Crystals of four elements: volume per atom and density

PBEsol calculations in the unnamed code supply the volume per atom and density for the 11 crystals of four elements of this table. The mean atomic mass is derived from the formula alone.

```
crystal,structure,mean atomic mass (u),volume per atom (Å³),density (g/cm³)
MgZnGeS4,Imma,42,19.35,3.562
SnPb3Te2Se2,Pm,144,30.82,7.767
VCuI2F,P2/m,77,22.43,5.736
Hf2NbWO8,Cm,63,12.81,8.230
Cs2InTlF6,Fm-3m,70,20.92,5.549
TaNbTeSe7,P1,95,22.85,6.936
VMoSn2S8,C2/m,53,21.44,4.136
Sc2TaNbRu4,P4/nmm,96,15.54,10.258
GaIn3Sb3N,Pm,99,27.16,6.064
AlGa4InSb6,R3,96,29.58,5.385
CuH4Cl2O2,C2/m,19,12.61,2.494
```

- As a rule, the density is higher where the mean atomic mass is higher, with some exceptions.
- AlGa4InSb6 has a higher mean atomic mass than Hf2NbWO8 (96 u against 63 u). Its density, at 5.385 g/cm³, is nevertheless lower than the 8.230 g/cm³ of Hf2NbWO8.
- The heavier atoms of AlGa4InSb6 would raise its density, but they take up more room: 29.58 Å³ per atom against 12.81 Å³ for Hf2NbWO8. As density is mean atomic mass over volume per atom, this makes AlGa4InSb6 less dense than Hf2NbWO8.
- Crystals that contain niobium, 3 in number, average 8.475 g/cm³ in density. The remaining ones average 5.087 g/cm³.